### Worked example: elastic constant C12, band gap and volume per atom for crystals that contain yttrium

Each row of the table is one of 11 crystals that contain yttrium. The columns give elastic constant C12, band gap and volume per atom, calculated with WC and the program SIESTA.

\begin{tabular}{lrrr}
\hline
crystal & C12 (GPa) & band gap (eV) & volume per atom (Å³) \\
\hline
Y2ZnRh (P4/mmm) & 81.71 & 0.000 & 20.481 \\
Y2AuO4 (I4/mmm) & 181.52 & 0.000 & 13.412 \\
LaYBe3As4 (P-6m2) & 58.81 & 0.000 & 22.339 \\
YIn2N3 (P-3m1) & 105.60 & 0.797 & 13.338 \\
LiYS2 (R-3m) & 32.34 & 1.716 & 19.782 \\
Y2Be3As4 (P-6m2) & 64.68 & 0.000 & 21.209 \\
YAg (CsCl type) & 67.24 & 0.000 & 22.812 \\
NaYS2 (R-3m) & 28.56 & 2.113 & 22.287 \\
RbYS2 (R-3m) & 24.87 & 2.121 & 26.600 \\
KYS2 (R-3m) & 25.73 & 2.138 & 25.160 \\
YScN2 (P4/mmm) & 77.14 & 0.000 & 12.922 \\
\hline
\end{tabular}

Next we compare the elastic constant C12 with the volume per atom. Crystals with a higher elastic constant C12 mostly have a smaller volume per atom. YAg and LiYS2 run against this tendency. Although YAg has the higher elastic constant C12 (67.24 GPa, compared with 32.34 GPa for LiYS2), its volume per atom of 22.812 Å³ is larger than the 19.782 Å³ of LiYS2.

Next, compare Y2AuO4 with YScN2. This comparison also goes against the tendency. The elastic constant C12 is 181.52 GPa for Y2AuO4 and 77.14 GPa for YScN2, so the elastic constant C12 of Y2AuO4 is higher. The volume per atom is 13.412 Å³ for Y2AuO4 and 12.922 Å³ for YScN2. Thus the volume per atom of Y2AuO4 is larger than that of YScN2. Consider only the 4 crystals that contain sulfur. Their mean elastic constant C12 comes to 27.88 GPa. The remaining crystals give a mean of 90.96 GPa.